The following table holds results for 12 crystals of space group Pmn2_1, namely their minimum direct gap, mean nearest-neighbour distance and effective hole mass. These were computed with r2SCAN in VASP 6.6.1.

```
crystal     minimum direct gap (eV)  mean nearest-neighbour distance (Å)  hole mass (mₑ)
InHO2                           2.5                                 1.43             1.1
ZrSiO4                          3.1                                 1.86             1.8
YTi2CuO6                        0.9                                 1.93             4.3
LaY2AlO6                        4.4                                 1.98             2.2
LaLu2AlO6                       4.2                                 1.99             1.5
FePI                            0.9                                 2.38             0.6
CuAgSb2S4                       1.0                                 2.38             0.8
GaCd2AgS4                       1.6                                 2.38             0.5
GaInP2                          1.5                                 2.40             0.2
Mg2GaAgSe4                      2.1                                 2.48             0.6
CuAgSb2Se4                      0.8                                 2.51             0.8
Cu2HgSiTe4                      0.4                                 2.59             0.2
```

Among the crystals, 5 contain oxygen. Their mean effective hole mass is 2.2 mₑ, compared with 0.5 mₑ for the remaining ones. In this table, a larger mean nearest-neighbour distance mostly goes along with a smaller effective hole mass. This does not hold for CuAgSb2Se4 and GaCd2AgS4. Although CuAgSb2Se4 has the larger mean nearest-neighbour distance of the two (2.51 Å against 2.38 Å), its effective hole mass is larger, at 0.8 mₑ against 0.5 mₑ. A further exception concerns LaY2AlO6 and InHO2. LaY2AlO6 has the larger mean nearest-neighbour distance of the two (1.98 Å against 1.43 Å), yet its effective hole mass of 2.2 mₑ is larger than the 1.1 mₑ of InHO2.

It should be kept in mind that some of these crystals exist only on paper, and calculations of this kind cannot show whether all of them can be made.